**Crystals that contain tin and their maximum zone-centre phonon frequency without LO shift and minimum optical phonon frequency**

For 8 crystals that contain tin we ran MACE-MPA-0 calculations in MACE. The table shows the resulting maximum zone-centre phonon frequency without LO shift and minimum optical phonon frequency.

| crystal | max. phonon at Γ, no LO shift (cm⁻¹) | min. optical phonon at Γ (cm⁻¹) |
|---|---|---|
| MgCuSn2H6 (Amm2) | 3439 | −487.3 |
| Ge3Sn7C2 (P3m1) | 896 | −211.6 |
| SrAl2SnO6 (Imm2) | 751 | −111.4 |
| SrZrSnPbO6 (I-4) | 708 | −85.2 |
| KSn2BiO6 (Pmm2) | 701 | −65.7 |
| ZrIn2SnO6 (R32) | 597 | −258.2 |
| MgCdSn2O4 (Pm) | 480 | 51.0 |
| SrAg4SnO4 (C2) | 439 | 40.6 |

The maximum zone-centre phonon frequency without LO shift ranges from 439 cm⁻¹ for SrAg4SnO4 up to 3439 cm⁻¹ for MgCuSn2H6. If you compare pairs of crystals, the one with the higher maximum zone-centre phonon frequency without LO shift mostly has the lower minimum optical phonon frequency. The tendency does not hold for SrAl2SnO6 and ZrIn2SnO6. The maximum zone-centre phonon frequency without LO shift of SrAl2SnO6 is 751 cm⁻¹ and that of ZrIn2SnO6 is 597 cm⁻¹, but the minimum optical phonon frequency of SrAl2SnO6 (−111.4 cm⁻¹) is higher than that of ZrIn2SnO6 (−258.2 cm⁻¹). In the table below, a negative phonon frequency stands for an imaginary one. An imaginary frequency means the structure is not stable in this form. A calculated crystal is not always one that can be made. Some of the crystals here exist only on paper, and calculations like these cannot settle the question.